# Results for crystals that contain selenium: band gaps

We calculated band gaps for 14 crystals that contain selenium. The runs used r2SCAN+SOC in VASP. Results are in the table. Before these calculations, the structures were relaxed with r2SCAN. The mean atomic mass is not a calculated result. It follows from the formula.

\begin{tabular}{lrrr}
\hline
crystal & structure & band gap (eV) & mean atomic mass (u) \\
\hline
MgSe & P4\_2/mnm & 3.23 & 51.64 \\
FeSe & rock salt & 0.00 & 67.41 \\
GaAgSe2 & P-4m2 & 0.26 & 83.88 \\
YSe & rock salt & 0.00 & 83.94 \\
BaCu2Se2 & I4/mmm & 0.63 & 84.47 \\
Mg3Hg2Se5 & I-4m2 & 0.89 & 86.90 \\
GeSb2Te2Se2 & I-4m2 & 0.00 & 104.18 \\
GaAuSe2 & P-3m1 & 0.00 & 106.16 \\
Cd2TeSe & P-4m2 & 0.70 & 107.85 \\
Bi4Se4ICl3 & Pm & 1.01 & 115.42 \\
Pb4SeS3 & Pmmm & 0.25 & 125.49 \\
GeBi2Te2Se2 & I-4m2 & 0.00 & 129.10 \\
Bi4Se4I3Cl & Pm & 1.13 & 130.66 \\
Pb4TeSeS2 & Pmmm & 0.00 & 137.44 \\
\hline
\end{tabular}

No clear link between the band gap and the mean atomic mass appears in these results.